## Computed maximum atomic orbital moment and maximum atomic spin moment of point defects in crystals that contain tantalum

The values in the table were obtained from PBEsol+SOC calculations in VASP and cover the maximum atomic orbital moment and maximum atomic spin moment of 7 point defects in crystals that contain tantalum. The geometries came from an earlier relaxation with r2SCAN.

| crystal | crystal structure | defect | max. orbital moment of an atom (μB) | max. spin moment of an atom (μB) |
|---|---|---|---|---|
| MgTa2O6 | P4_2/mnm | Cu-doped, cell of 36 atoms | 0.082 | 0.608 |
| LiTaO3 | R3c | Ba-doped, cell of 40 atoms | 0.012 | 0.505 |
| YTaO4 | C2/c | Ba-doped, cell of 24 atoms | 0.005 | 0.343 |
| LaTaO4 | Cmc2_1 | Ba-doped, cell of 24 atoms | 0.006 | 0.348 |
| Ta3NbO10 | Cm | 10% N | 0.003 | 0.466 |
| TaGa2SbO8 | Cmmm | Ga vacancy, cell of 23 atoms | 0.009 | 0.606 |
| Ba2LaTaO6 | R-3 | Mo-doped, cell of 40 atoms | 0.054 | 0.678 |

Cu-doped MgTa2O6 gave the largest maximum atomic orbital moment of all the crystals listed (0.082 μB), and Ta3NbO10 with 10% N gave the smallest maximum atomic orbital moment (0.003 μB). A larger maximum atomic spin moment tended to go with a larger maximum atomic orbital moment in this set. Against this tendency, Ta3NbO10 with 10% N had a larger maximum atomic spin moment than Ba-doped YTaO4 (0.466 μB against 0.343 μB) but a maximum atomic orbital moment that was smaller (0.003 μB against 0.005 μB). Although their maximum atomic spin moment was almost equal, at 0.608 μB for Cu-doped MgTa2O6 and 0.606 μB for the Ga vacancy in TaGa2SbO8, the maximum atomic orbital moment differed clearly, with 0.082 μB for Cu-doped MgTa2O6 and 0.009 μB for the Ga vacancy in TaGa2SbO8.